**Crystals of space group P6_3/mmc that contain cadmium: density and mean nearest-neighbour distance**

For 9 crystals of space group P6_3/mmc that contain cadmium, the table reports the density and mean nearest-neighbour distance, computed at the PET-MAD-S 1.6 level in UPET. The column of mean atomic mass is computed from composition, not from the calculations.

| crystal | mean atomic mass (u) | density (g/cm³) | mean nearest-neighbour distance (Å) |
|---|---|---|---|
| LiCdCu2 | 62 | 6.89 | 2.519 |
| CdCuSi | 68 | 6.64 | 2.527 |
| CdCu2 | 80 | 9.27 | 2.600 |
| CdSe | 96 | 5.79 | 2.666 |
| CdAg2 | 109 | 9.38 | 2.862 |
| HfCd2 | 134 | 10.81 | 2.911 |
| CdAg3 | 109 | 10.07 | 2.917 |
| CdAu3 | 176 | 16.02 | 2.929 |
| CdSiPb | 116 | 8.21 | 3.003 |

Crystals with a higher mean atomic mass tend to have a larger mean nearest-neighbour distance as well, although the relation is not strict. The tendency does not hold for HfCd2 and CdAg3. Although the mean atomic mass of HfCd2 is higher (134 u compared with 109 u), its mean nearest-neighbour distance, 2.911 Å, is smaller than that of CdAg3, 2.917 Å. CdSiPb shows the largest mean nearest-neighbour distance in the set, 3.003 Å, while LiCdCu2 shows the smallest, 2.519 Å.